**Summary of minimum direct gap and electronic permittivity for crystals that contain oxygen**

The table below lists the minimum direct gap and electronic permittivity of 8 crystals that contain oxygen. All values were calculated with PBE+D3(BJ)-ATM in the unnamed plane-wave code.

```
crystal,structure,minimum direct gap (eV),electronic relative permittivity
SiO2,P3_121,6.10,2.504
Y2O3,P-3m1,4.55,4.433
KSrCO3F,P-6m2,4.18,2.330
La2O3,P-3m1,3.97,4.796
ZrSnO3,R3m,2.77,5.837
TiO2,P4_2/mnm,1.87,7.836
As2O3,P-3m1,1.69,10.987
GeO2,rutile,1.38,4.522
```

The electronic permittivity and the minimum direct gap mostly move in opposite directions. A crystal with a higher electronic permittivity usually has a smaller minimum direct gap. Compare ZrSnO3 and GeO2: the electronic permittivity is higher for ZrSnO3 (5.837 as opposed to 4.522), yet the minimum direct gap of ZrSnO3 is larger, at 2.77 eV against 1.38 eV. The electronic permittivity ranges from 2.330 for KSrCO3F to 10.987 for As2O3.